### Computed values of lattice parameter b, formation energy and lattice parameter a for crystals of space group P222

Below are 6 crystals of space group P222 with their lattice parameter b, formation energy and lattice parameter a. All values are calculated, with PET-MAD-S 1.6 in UPET.

```
crystal    b (Å)  formation energy (eV/atom)  a (Å)
Mg5Cd3Te8  6.493                      -0.900   6.49
CdHgSeS    6.044                      -0.513   6.04
Mg5Cd3S8   5.740                      -1.360   5.74
In4Sb2AsP  6.330                      -0.269   6.24
Mg5Cd3Se8  6.018                      -1.206   6.00
CuAgHgI4   6.330                      -0.436   6.19
```

I find that a larger lattice parameter b usually goes with a larger lattice parameter a here. No crystal here has a lattice parameter a above that of Mg5Cd3Te8 (6.49 Å) or below that of Mg5Cd3S8 (5.74 Å).